# Density of states near the Fermi level and maximum atomic spin moment of crystals that contain ruthenium

The table below lists the density of states near the Fermi level and maximum atomic spin moment of 7 crystals that contain ruthenium, and every value in it was calculated with r2SCAN in VASP. It is important to know that the atomic positions and cell shapes came from an earlier relaxation with PBEsol.

```
crystal,DOS within 0.2 eV of the Fermi level (states/eV per atom),max. spin moment of an atom (μB)
Ta4CoRuMo2 (R-3m),0.33,1.481
Co2RhRu (P4/mmm),1.28,1.821
CoRu2 (CdI2 type),1.19,1.847
CoNiPt4Ru2 (R-3m),1.10,2.037
Co2Ni2Pt3Ru (P4mm),0.98,2.123
Co3Ru (P6_3/mmc),1.17,1.665
Co2NiRu2 (R3m),1.06,1.952
```

The maximum atomic spin moment and the density of states near the Fermi level do not seem to follow each other in any clear way for the crystals listed. The mean maximum atomic spin moment is 2.037 μB for the 3 crystals that contain nickel and 1.704 μB for the crystals that remain. Reading down the column, we find that the maximum atomic spin moment is largest for Co2Ni2Pt3Ru, at 2.123 μB, and smallest for Ta4CoRuMo2, at 1.481 μB.

It is worth remembering that such calculations say nothing about whether each of these crystals can be produced, and a few of them exist only on paper.